### Results for crystals of two elements: band gaps

The following table gives calculated values for 7 crystals of two elements: the band gaps, obtained with HSE06 in ABINIT. Unlike the other columns, the mean atomic mass comes from the formula alone and was not calculated.

| crystal | structure | band gap (eV) | mean atomic mass (u) |
|---|---|---|---|
| TlI | CsCl type | 2.11 | 166 |
| TlCl | CsCl type | 2.71 | 120 |
| ZnS | zinc blende | 3.17 | 49 |
| KCl | rock salt | 6.46 | 37 |
| MgS | rock salt | 3.84 | 28 |
| BeS | zinc blende | 4.13 | 21 |
| AlN | zinc blende | 4.59 | 20 |

As a tendency, a higher mean atomic mass goes with a smaller band gap. A few crystals may depart from it. The trend does not hold for KCl and BeS. Although KCl has the higher mean atomic mass, 37 u compared with 21 u, its band gap of 6.46 eV is larger than that of BeS, 4.13 eV. No crystal in the table has a band gap above that of KCl, which is 6.46 eV, and none has one below that of TlI, which is 2.11 eV.